**Crystals of space group Pmc2_1: minimum direct gap and volume per atom**

This table covers 10 crystals of space group Pmc2_1. Listed are minimum direct gap and volume per atom, calculated at the LDA level with CP2K 2026.2.

| crystal | minimum direct gap (eV) | volume per atom (Å³) |
|---|---|---|
| ZnCdSe2 | 0.7 | 24.529 |
| GaAlAs2 | 1.0 | 22.266 |
| Ge2SeS | 0.8 | 20.320 |
| YGaN2 | 1.3 | 13.905 |
| GaInN2 | 0.6 | 13.117 |
| InAlN2 | 1.5 | 12.490 |
| ScGaN2 | 2.6 | 12.405 |
| MgZnO2 | 1.9 | 11.643 |
| GaAlN2 | 3.2 | 10.685 |
| AlBN2 | 4.9 | 7.833 |

Values of volume per atom range from 7.833 Å³ for AlBN2 to 24.529 Å³ for ZnCdSe2. Volume per atom generally runs against minimum direct gap: crystals whose minimum direct gap is larger mostly have a smaller volume per atom. The tendency does not hold for GaAlAs2 and GaInN2. With minimum direct gap values of 1.0 eV and 0.6 eV, the volume per atom of GaAlAs2 is larger: 22.266 Å³ against 13.117 Å³.